Let's look at 9 single layers that contain sulfur. We use GPAW 26.7.0 with PBE to calculate their electron affinity and minimum direct gap, and the table sums them up.

| crystal | electron affinity (eV) | minimum direct gap (eV) |
|---|---|---|
| HfSn2S6 | 5.63 | 1.49 |
| HfPtS4 | 5.23 | 1.14 |
| BiAsS3 | 5.16 | 1.16 |
| S3Br | 5.08 | 0.22 |
| ZrHf2Se3S3 | 5.07 | 0.84 |
| NbIrS4 | 4.97 | 0.44 |
| CrS2 | 4.93 | 0.94 |
| Ga2In2Te2SeS | 4.28 | 1.59 |
| Mo3Se2S4 | 4.12 | 1.59 |

The electron affinity doesn't separate S3Br from ZrHf2Se3S3 (5.08 eV against 5.07 eV), but the minimum direct gap does: 0.22 eV against 0.84 eV. In this table, electron affinity and minimum direct gap don't track each other in any clear way. We get a mean minimum direct gap of 1.34 eV for the 3 crystals that contain selenium and 0.90 eV for all the others.